# Calculated distance to the site's neighbours and change in volume per atom for point defects in crystals that contain germanium

Calculated values only: distance to the site's neighbours and change in volume per atom of 10 point defects in crystals that contain germanium, obtained with the unnamed plane-wave code at the PBE level.

| crystal | crystal structure | defect | mean distance to neighbours (Å) | change in volume (%) |
|---|---|---|---|---|
| SiGeSnN4 | P2_1/m | Ga-doped, cell of 28 atoms | 1.9366 | −1.879 |
| Ge3C | Cm | 3.7% Al | 1.9857 | −0.654 |
| HfGeO4 | I4_1/a | Sc-doped, cell of 24 atoms | 2.2413 | 0.337 |
| Si3Ge2Sn2C3 | R3m | Bi-doped, cell of 40 atoms | 2.3569 | 1.570 |
| Si7Ge4Sn | Cm | 3.57% P | 2.4081 | −0.067 |
| CoPtSiGe | Pm | 12.5% Ga | 2.6277 | 0.651 |
| Si2Ge2Sn | R3m | As-doped, cell of 30 atoms | 2.6405 | 1.053 |
| Co3NiSiGe | Pm | 16.7% Pd | 2.6502 | 4.583 |
| SiGe6 | C2/m | Sb-doped, cell of 28 atoms | 2.6659 | 3.175 |
| CdGeAs2 | Amm2 | In-doped, cell of 32 atoms | 2.6724 | 0.895 |

Crystals with a larger change in volume per atom mostly have a larger distance to the site's neighbours as well, though not in every case. Bi-doped Si3Ge2Sn2C3 and CoPtSiGe with 12.5% Ga go against this: Bi-doped Si3Ge2Sn2C3 has the larger change in volume per atom (1.570 % against 0.651 %), yet its distance to the site's neighbours is smaller, 2.3569 Å against 2.6277 Å.